The table lists density and mean nearest-neighbour distance for 16 crystals of two elements, calculated with PET-MAD-S 1.6 in UPET. Mean atomic mass follows directly from composition and needs no calculation.

| crystal | density (g/cm³) | mean atomic mass (u) | mean nearest-neighbour distance (Å) |
|---|---|---|---|
| Si5Ge (Imm2) | 2.868 | 36 | 2.3617 |
| GeSe2 (I-42d) | 4.548 | 77 | 2.3751 |
| CdP (Pbca) | 5.540 | 72 | 2.3870 |
| PbS2 (I4/mcm) | 6.265 | 90 | 2.4220 |
| TaSi2 (P6_222) | 9.225 | 79 | 2.5651 |
| RhRu (P4/mmm) | 12.485 | 102 | 2.6619 |
| WMo2 (C2/m) | 13.099 | 125 | 2.7376 |
| PdSn (P6/mmm) | 9.016 | 113 | 2.7798 |
| LiAg3 (I4/mmm) | 8.252 | 83 | 2.8558 |
| TaAu3 (P4/mmm) | 18.230 | 193 | 2.8776 |
| Ag3Sn (Fm-3m) | 9.670 | 111 | 2.9109 |
| Na2Se (antifluorite) | 2.668 | 42 | 2.9341 |
| Zr2Ag (Cmmm) | 7.781 | 97 | 3.0134 |
| In2Sn (antifluorite) | 6.219 | 116 | 3.1143 |
| Zr3Hf (P6_3/mmc) | 8.036 | 113 | 3.1798 |
| LaBi (CsCl type) | 8.641 | 174 | 3.5148 |

Of all entries, TaAu3 shows the highest density (18.230 g/cm³) and Na2Se the lowest (2.668 g/cm³). In most pairs of crystals, the one with the higher mean atomic mass also has the higher density. In2Sn and TaSi2 go against this tendency. In2Sn has the higher mean atomic mass (116 u against 79 u), yet its density is lower: 6.219 g/cm³ against 9.225 g/cm³. Density is mean atomic mass divided by volume per atom. The atoms of In2Sn are heavier than those of TaSi2, but they also occupy more space, 31.003 Å³ against 14.227 Å³. The larger volume per atom makes In2Sn the less dense of the two. Likewise, LaBi does not follow the tendency when set against RhRu. Its mean atomic mass is higher (174 u compared with 102 u), and still its density is lower (8.641 g/cm³ compared with 12.485 g/cm³). Despite heavier atoms, LaBi is less dense than RhRu. Its atoms take up more room, 33.425 Å³ per atom against 13.564 Å³. With density equal to mean atomic mass over volume per atom, that explains the difference.